VASP 6.6.1 was used to calculate the birefringence and transverse speed of sound of 8 crystals that contain boron with PBEsol, and the results were entered in the table.

| crystal | birefringence, extraordinary less ordinary index | transverse speed of sound (km/s) |
|---|---|---|
| B2S3 (P3_121) | −0.100 | 3.2 |
| GaBN2 (P3m1) | 0.085 | 5.1 |
| BNO4 (I-4) | 0.004 | 5.7 |
| B4AsP3 (P-43m) | 0.000 | 6.5 |
| AlGaB2N4 (P-42m) | 0.048 | 6.4 |
| MgHfB2O6 (R-3) | −0.133 | 3.9 |
| BP (wurtzite) | 0.084 | 7.4 |
| BSbO4 (I4_1/amd) | −0.051 | 4.6 |

The table showed a tendency for crystals of higher transverse speed of sound to have a higher birefringence. An exception was B4AsP3: its transverse speed of sound of 6.5 km/s was higher than the 5.1 km/s of GaBN2, yet its birefringence, 0.000, was lower than that of GaBN2, 0.085. The transverse speed of sound ranged from 3.2 km/s for B2S3 to 7.4 km/s for BP.